**Results on mean nearest-neighbour distance and band gap for crystals that contain magnesium**

Calculations with VASP at the B3LYP level have now been completed for 7 crystals that contain magnesium, and the table gives their mean nearest-neighbour distance and band gap. The column of mean atomic masses follows from each formula and needs no calculation.

| crystal | structure | mean nearest-neighbour distance (Å) | band gap (eV) | mean atomic mass (u) |
|---|---|---|---|---|
| MgSiP2 | I-42d | 2.34 | 2.759 | 28.6 |
| Mg2SiPbP4 | I-4 | 2.39 | 1.909 | 51.0 |
| MgPbP2 | I-42d | 2.59 | 1.235 | 73.4 |
| SrMg2P2 | P-3m1 | 2.72 | 2.688 | 39.6 |
| MgCd2Se2S | P3m1 | 2.78 | 1.347 | 73.2 |
| SrMg2As2 | P-3m1 | 2.80 | 2.536 | 57.2 |
| SrMg2Sb2 | P-3m1 | 3.00 | 2.111 | 76.0 |

Ranked by mean nearest-neighbour distance, SrMg2Sb2 stands at the top with 3.00 Å and MgSiP2 at the bottom with 2.34 Å. In general, the mean atomic mass is higher where the mean nearest-neighbour distance is larger, with some exceptions. The trend does not hold for SrMg2As2 and MgPbP2. Although SrMg2As2 has the larger mean nearest-neighbour distance (2.80 Å against 2.59 Å), its mean atomic mass is lower: 57.2 u against 73.4 u.